## Computed Debye temperature, Young's modulus and elastic constant C44 for crystals of space group R3m

This table holds Debye temperature, Young's modulus and elastic constant C44 for 12 crystals of space group R3m. The calculations used MACE-MPA-0 as implemented in MACE.

| crystal | elastic Debye temperature (K) | Young's modulus (GPa) | C44 (GPa) |
|---|---|---|---|
| Zr2Hf2C3N | 622.1 | 457 | 191 |
| Zn2TeSe | 228.3 | 58 | 20 |
| BaTiO3 | 407.9 | 127 | 38 |
| Zr4NiPt3Ge4 | 308.8 | 154 | 54 |
| Mg4Te2SeS | 237.8 | 42 | 13 |
| Ti7TaC4 | 449.1 | 158 | 52 |
| GeSnTeSe | 166.6 | 35 | 16 |
| VWC2 | 275.4 | 89 | 27 |
| BeGeAsP | 387.4 | 103 | 38 |
| Sn4Te3S5 | 191.4 | 39 | 15 |
| Ga4BSb2As3 | 279.2 | 80 | 27 |
| ZrHf4C4O | 528.4 | 395 | 148 |

Where the Young's modulus is higher, the Debye temperature is usually higher too. Zn2TeSe is an exception. Its Young's modulus is higher than that of Mg4Te2SeS (58 GPa against 42 GPa), but its Debye temperature is lower (228.3 K against 237.8 K). Of the crystals, 3 contain zirconium. Their mean Young's modulus is 335 GPa, against 81 GPa for the others. The Young's modulus is highest for Zr2Hf2C3N, with 457 GPa, and lowest for GeSnTeSe, with 35 GPa.